**Results for crystals that contain barium: band gaps**

Values of band gaps for 12 crystals that contain barium are given below. They were calculated with VASP 6.6.1 at the SCAN level. Structures were taken from an earlier relaxation with PBEsol. The mean atomic mass is not a calculated result. It follows from the formula.

| crystal | structure | band gap (eV) | mean atomic mass (u) |
|---|---|---|---|
| BaHf2PbO6 | P4/mmm | 3.73 | 80 |
| Ba2NbPbO6 | P4/mmm | 0.00 | 67 |
| BaSrZr2O6 | Pmm2 | 3.81 | 50 |
| BaSrTi2O6 | Imm2 | 2.39 | 42 |
| BaNaCeAsO6 | F-43m | 2.00 | 47 |
| Ba3PbO | Pm-3m | 0.00 | 127 |
| BaAuAs | P6_3/mmc | 0.00 | 136 |
| BaPb3 | Cu3Au type | 0.00 | 190 |
| BaNa4S2I2 | P4/mmm | 2.28 | 61 |
| BaCaF4 | R-3m | 7.03 | 42 |
| Ba2ScNbO6 | P4/mmm | 0.87 | 51 |
| Ba2Sr2Zr2SnPbO12 | P-4m2 | 2.79 | 58 |

Compare BaSrZr2O6 (mean atomic mass 50 u, band gap 3.81 eV) with Ba2ScNbO6 (mean atomic mass 51 u, band gap 0.87 eV). The mean atomic masses are close, the band gaps clearly differ. Where the mean atomic mass is higher, the band gap is mostly smaller. Compare BaHf2PbO6 with BaNaCeAsO6. The mean atomic mass is 80 u for BaHf2PbO6 and 47 u for BaNaCeAsO6. The band gap is 3.73 eV for BaHf2PbO6 and 2.00 eV for BaNaCeAsO6, so BaHf2PbO6 has the larger band gap despite its higher mean atomic mass. Another case is BaSrZr2O6 compared with BaSrTi2O6. BaSrZr2O6 has the higher mean atomic mass of the two, 50 u, while BaSrTi2O6 has 42 u. However, the band gap of BaSrZr2O6 is 3.81 eV, which is larger than the value for BaSrTi2O6, 2.39 eV.